## Exercise: minimum direct gap and ionisation energy for a set of films that contain strontium

We calculated the minimum direct gap and ionisation energy for 10 films that contain strontium with PBEsol in VASP. The results are given in the table.

```
crystal         crystal structure                     film  minimum direct gap (eV)  ionisation energy (eV)
BaSrNF(11-20)                 R3m                    5.8 Å                    0.456                     2.2
SrCa4S5(11-20)               R-3m                    4.0 Å                    2.877                     4.9
SrZrO3(100)                  Pnma                    5.8 Å                    3.453                     5.1
SrCa3O4(11-20)               R-3m                    3.4 Å                    2.292                     3.7
SrCaF4(101)                P4/mmm                   12.9 Å                    6.518                     7.8
Sr4H7Br(001)                    –  14 Å, Br at the surface                    3.360                     5.9
SrCaO2(11-20)               P-6m2                    3.4 Å                    0.892                     1.8
Sr2CN2Cl2(010)               C2/m                    4.2 Å                    3.382                     5.3
Sr3GaN3(0001)              P6_3/m                   13.4 Å                    0.752                     3.5
Sr2LiReO6(100)               I4/m                    5.5 Å                    1.232                     5.1
```

The ionisation energy was highest for SrCaF4(101) and lowest for SrCaO2(11-20), with values of 7.8 eV and 1.8 eV. Crystals with a larger minimum direct gap mostly had a higher ionisation energy as well, though the tendency was not strict. This did not hold for SrZrO3(100) and Sr4H7Br(001). Although the minimum direct gap was larger for SrZrO3(100) (3.453 eV) than for Sr4H7Br(001) (3.360 eV), the ionisation energy of SrZrO3(100) (5.1 eV) was lower than that of Sr4H7Br(001) (5.9 eV).